Computed values: maximum atomic spin moment and volume per atom of crystals of space group I4/mmm

This table holds calculated maximum atomic spin moment and volume per atom for 12 crystals of space group I4/mmm. The method was PBEsol, run in GPAW.

| crystal | max. spin moment of an atom (μB) | volume per atom (Å³) |
|---|---|---|
| Rb3CrCl6 | 2.687 | 32.7 |
| K2NiO2 | 1.260 | 19.3 |
| CeGa2Ir2 | 0.271 | 17.8 |
| Rb3CrH6 | 2.639 | 16.6 |
| YFe2Ge2 | 0.775 | 15.6 |
| VPt3 | 0.512 | 14.4 |
| YAl8Fe4 | 1.357 | 14.3 |
| Mn3Sn | 2.961 | 13.6 |
| La2CrO4 | 2.075 | 13.0 |
| Mn3Ga | 2.490 | 12.1 |
| MnCo5Pd2 | 2.981 | 11.9 |
| VBe12 | 0.311 | 8.3 |

Rb3CrCl6 has the largest volume per atom in the table, at 32.7 Å³. VBe12 has the smallest volume per atom, at 8.3 Å³. These crystals show no clear relation between volume per atom and maximum atomic spin moment. For the 3 crystals that contain chromium, the volume per atom averages 20.8 Å³. For all the others it averages 14.1 Å³.